I calculated the distance to the site's neighbours and change in volume per atom of 14 point defects in crystals that contain niobium with PBE, using CP2K, and collected the results in the table below.

| crystal | crystal structure | defect | mean distance to neighbours (Å) | change in volume (%) |
|---|---|---|---|---|
| NbC | I4/mmm | 25% S, +1.6% biaxial strain in the (001) plane | 2.49 | 12.8 |
| TaNbAl10 | P312 | 10% Sn | 2.95 | 5.1 |
| NbPbS2 | P6_3/mmc | 25% Se | 2.61 | 3.1 |
| Ti2NbWO8 | Pm | 12.5% F | 2.18 | 2.7 |
| Ta2NbSi6 | C222 | 16.7% Al | 2.88 | 2.1 |
| TaNb3N4 | Fmm2 | 12.5% B | 2.25 | 1.8 |
| TaNbO5 | Pm | Zr-doped, cell of 28 atoms | 2.10 | 1.4 |
| ZrTi2NbSi4 | Pm | 12.5% Ge | 2.67 | 1.1 |
| LiNbO2 | Cmcm | 6.25% N, −1% biaxial strain in the (11-20) plane | 2.09 | 0.6 |
| TaNbN2 | Pmm2 | 6.25% C | 2.23 | 0.3 |
| TaNbSb2 | P1 | 25% Ti | 2.80 | −0.1 |
| Nb6AsP5 | C2 | 16.7% Ti | 2.55 | −0.5 |
| KNbO3 | Amm2 | 25% W, −1% biaxial strain in the (100) plane | 1.94 | −0.7 |
| Nb4InC3 | P6_3/mmc | 25% Zn | 3.03 | −1.2 |

The change in volume per atom ranges from −1.2 % for Nb4InC3 with 25% Zn up to 12.8 % for NbC with 25% S. The distance to the site's neighbours and the change in volume per atom appear unrelated in this set of crystals.